The table lists the formation energy, density, lattice parameter a and net spin moment per atom of 7 crystals of space group P6_3/mmc that contain iron, calculated with PBE in GPAW.

```json
[
  {"crystal": "TaFe2", "formation energy (eV/atom)": -0.21, "density (g/cm³)": 12.40, "a (Å)": 4.80, "net moment per atom (μB)": 0.7},
  {"crystal": "HfFe2", "formation energy (eV/atom)": -0.34, "density (g/cm³)": 11.24, "a (Å)": 4.96, "net moment per atom (μB)": 1.0},
  {"crystal": "FeNiGe", "formation energy (eV/atom)": -0.15, "density (g/cm³)": 8.44, "a (Å)": 4.08, "net moment per atom (μB)": 0.8},
  {"crystal": "Fe3Ge", "formation energy (eV/atom)": -0.09, "density (g/cm³)": 8.22, "a (Å)": 5.15, "net moment per atom (μB)": 1.6},
  {"crystal": "FeGe", "formation energy (eV/atom)": 0.38, "density (g/cm³)": 5.98, "a (Å)": 4.18, "net moment per atom (μB)": 1.0},
  {"crystal": "NaFeSn", "formation energy (eV/atom)": 0.29, "density (g/cm³)": 5.60, "a (Å)": 4.84, "net moment per atom (μB)": 0.9},
  {"crystal": "FeSi", "formation energy (eV/atom)": 0.25, "density (g/cm³)": 4.42, "a (Å)": 3.99, "net moment per atom (μB)": 0.8}
]
```

Among the listed crystals, the lattice parameter a of Fe3Ge is largest and that of FeSi is smallest, with 5.15 Å and 3.99 Å respectively. A tendency is seen for the lattice parameter a to be larger where the net spin moment per atom is larger. An exception to this tendency is FeNiGe: its net spin moment per atom is larger than that of TaFe2 (0.8 μB against 0.7 μB), yet its lattice parameter a is smaller (4.08 Å against 4.80 Å).